For 14 crystals that contain selenium, the mean nearest-neighbour distance and density were calculated with SCAN using GPAW 26.7.0 and are given below. The mean atomic mass is not a result of the calculations but follows from the chemical formula.

| crystal | structure | mean nearest-neighbour distance (Å) | mean atomic mass (u) | density (g/cm³) |
|---|---|---|---|---|
| HgSe | zinc blende | 2.67 | 139.8 | 7.963 |
| Hg2TeSe | P3m1 | 2.71 | 151.9 | 7.958 |
| Pb2SeS | P4/mmm | 3.03 | 131.4 | 7.856 |
| AgTe2Se | I4/mmm | 2.88 | 110.5 | 7.255 |
| Cd2TeSe | P-4m2 | 2.70 | 107.8 | 5.697 |
| Cd2TeSe | P3m1 | 2.69 | 107.8 | 5.691 |
| Cd4TeSe3 | Cm | 2.67 | 101.8 | 5.638 |
| BeSe | rock salt | 2.46 | 44.0 | 4.928 |
| AlCuSe2 | I-42d | 2.40 | 62.1 | 4.793 |
| BeSe | zinc blende | 2.23 | 44.0 | 4.254 |
| MgSe | rock salt | 2.73 | 51.6 | 4.197 |
| Sr2SeS | P4/mmm | 3.08 | 71.6 | 4.079 |
| CsNaSe | half-Heusler | 3.40 | 78.3 | 3.227 |
| K3SeF | Pm-3m | 2.74 | 43.1 | 2.746 |

Values of mean nearest-neighbour distance extend from 2.23 Å, calculated for BeSe (zinc blende), up to 3.40 Å, calculated for CsNaSe. No consistent connection is found here between mean atomic mass and mean nearest-neighbour distance.